## Calculated longitudinal speed of sound, density of states near the Fermi level, Poisson's ratio and transverse speed of sound of crystals of space group Cmmm

We list below the longitudinal speed of sound, density of states near the Fermi level, Poisson's ratio and transverse speed of sound of 15 crystals of space group Cmmm. None of these numbers is measured: all come from PBEsol calculations run in VASP 6.6.1.

| crystal | longitudinal speed of sound (km/s) | DOS within 0.2 eV of the Fermi level (states/eV per atom) | Poisson's ratio | transverse speed of sound (km/s) |
|---|---|---|---|---|
| Hf4CN | 5.09 | 0.5 | 0.274 | 2.84 |
| VMo3 | 6.53 | 0.5 | 0.315 | 3.39 |
| Al3CuRu2 | 6.66 | 0.3 | 0.268 | 3.75 |
| In3Ni2Cu | 4.51 | 0.4 | 0.314 | 2.35 |
| TaMo3 | 5.82 | 0.5 | 0.310 | 3.05 |
| TiNb | 5.36 | 1.6 | 0.383 | 2.34 |
| AuSn | 2.82 | 0.4 | 0.472 | 0.64 |
| Al3Cu | 6.24 | 0.3 | 0.310 | 3.27 |
| WMo | 5.74 | 0.5 | 0.299 | 3.07 |
| ZrTi2C | 6.39 | 0.9 | 0.284 | 3.51 |
| Al3Ni5 | 6.56 | 0.5 | 0.305 | 3.48 |
| AgMo | 5.04 | 0.7 | 0.365 | 2.32 |
| Y3TiN4 | 7.99 | 0.2 | 0.207 | 4.86 |
| ZrW | 4.41 | 1.2 | 0.374 | 1.98 |
| NbAg | 4.70 | 0.8 | 0.367 | 2.15 |

If we compare two crystals, the one with the higher longitudinal speed of sound will in most cases also have the higher transverse speed of sound. One exception: AgMo has a higher longitudinal speed of sound than In3Ni2Cu (5.04 km/s against 4.51 km/s), while its transverse speed of sound is lower (2.32 km/s against 2.35 km/s). If we take the 3 crystals that contain titanium, their longitudinal speed of sound averages 6.58 km/s. For the rest of the table the average is 5.34 km/s. The longitudinal speed of sound ranges from 2.82 km/s for AuSn up to 7.99 km/s for Y3TiN4.